## Calculated band gap, density and volume per atom of crystals of space group Cm that contain arsenic

For 16 crystals of space group Cm that contain arsenic, the band gap, density and volume per atom were calculated with r2SCAN using VASP, and the results are collected in the table below. Whereas the other quantities were calculated, the mean atomic mass is fixed by the chemical formula.

| crystal | band gap (eV) | mean atomic mass (u) | density (g/cm³) | volume per atom (Å³) |
|---|---|---|---|---|
| Al3InBi3As | 0.0 | 112 | 6.0 | 30.95 |
| GaIn5Sb5As | 0.0 | 111 | 5.6 | 33.02 |
| AlIn4As4P | 0.6 | 82 | 5.1 | 26.64 |
| Al3InSb3As | 0.7 | 79 | 4.6 | 29.00 |
| AlIn3SbAsP2 | 0.6 | 79 | 4.8 | 27.11 |
| In2CdSnAsP3 | 0.7 | 79 | 5.0 | 26.29 |
| AlIn5As3P3 | 0.8 | 77 | 4.9 | 26.09 |
| Al3GaIn2SbAs5 | 1.0 | 73 | 4.7 | 25.62 |
| Al3Ga3Sb2As4 | 1.0 | 69 | 4.6 | 24.81 |
| Al5Ga3Sb2As6 | 1.1 | 65 | 4.4 | 24.33 |
| Al2InBAs4 | 0.3 | 60 | 4.6 | 21.78 |
| AlBAs2 | 0.7 | 47 | 4.3 | 18.23 |
| Al3B5As8 | 0.0 | 46 | 4.4 | 17.38 |
| Al2GaAsN2 | 0.0 | 38 | 4.5 | 13.91 |
| Al3AsP2 | 2.2 | 36 | 2.8 | 21.25 |
| B6AsP5 | 1.3 | 25 | 3.4 | 11.96 |

Among these crystals, the volume per atom is largest for GaIn5Sb5As (33.02 Å³) and smallest for B6AsP5 (11.96 Å³). A tendency can be observed for the mean atomic mass to be higher in crystals whose volume per atom is larger, though not without exceptions.

The tendency does not hold for Al3InSb3As and AlIn4As4P. The volume per atom is 29.00 Å³ for Al3InSb3As and 26.64 Å³ for AlIn4As4P, but the mean atomic mass of Al3InSb3As, 79 u, is lower than the 82 u of AlIn4As4P. The mean volume per atom is 27.39 Å³ for the 9 crystals that contain indium and 18.84 Å³ for those that do not.